### Computed values of density, volume per atom and lattice parameter c for crystals with the rutile structure that contain sulfur

This table holds calculated density, volume per atom and lattice parameter c for 6 crystals with the rutile structure that contain sulfur. I ran the calculations in UPET at the PET-OMat-S+D3(BJ) level. I did not calculate the mean atomic mass. It follows directly from the formula of each crystal.

```
crystal  density (g/cm³)  volume per atom (Å³)  mean atomic mass (u)  c (Å)
CS2                  1.6                  26.7                  25.4  5.825
Cs2S                 3.1                  53.6                  99.3  5.505
Na2S                 1.6                  26.6                  26.0  4.352
Li2S                 1.5                  17.0                  15.3  3.848
SI2                  4.2                  37.5                  95.3  3.703
SiS2                 3.0                  16.9                  30.7  3.342
```

Crystals with a higher density mostly have a higher mean atomic mass as well. One deviation concerns SI2 and Cs2S: with 4.2 g/cm³ against 3.1 g/cm³, SI2 has the higher density, yet its mean atomic mass, 95.3 u, is lower than the 99.3 u of Cs2S. The lower density of Cs2S comes from the larger volume per atom: 53.6 Å³ for Cs2S against 37.5 Å³ for SI2. This more than makes up for the heavier atoms of Cs2S. The density ranges from 1.5 g/cm³ for Li2S to 4.2 g/cm³ for SI2.